Calculated formation energy, volume per atom and density for crystals that contain silicon

This section looks at 11 crystals that contain silicon. For each of them, the formation energy, volume per atom and density were calculated with MACE-MPA-0, using MACE.

| crystal | structure | formation energy (eV/atom) | volume per atom (Å³) | density (g/cm³) |
|---|---|---|---|---|
| HfSiO4 | C2 | -3.15 | 19.411 | 3.858 |
| CrSi | P2_13 | -0.31 | 12.534 | 5.305 |
| NbAlSiGeO8 | I-4m2 | -2.45 | 10.521 | 4.585 |
| CoIrSiGe | P2_1 | -0.39 | 12.866 | 11.354 |
| VSi2SnC2 | P3m1 | 0.43 | 14.793 | 4.674 |
| Cs4Na3LiSi2O8 | P1 | -2.15 | 18.550 | 3.937 |
| Si5GeC6 | P3m1 | -0.16 | 10.827 | 3.644 |
| TiMoSi4 | Cmme | -0.47 | 13.578 | 5.221 |
| MgSi2SnO6 | C2/c | -2.62 | 12.113 | 4.046 |
| SrAl2Si2 | P-3m1 | -0.30 | 22.555 | 2.912 |
| Ti3WSi4 | Pm | -0.60 | 14.419 | 6.331 |

In this table, there is no clear relation between the volume per atom and the formation energy. A mean formation energy of -2.59 eV/atom is found for the 4 crystals that contain oxygen, while the other crystals have a mean of -0.26 eV/atom.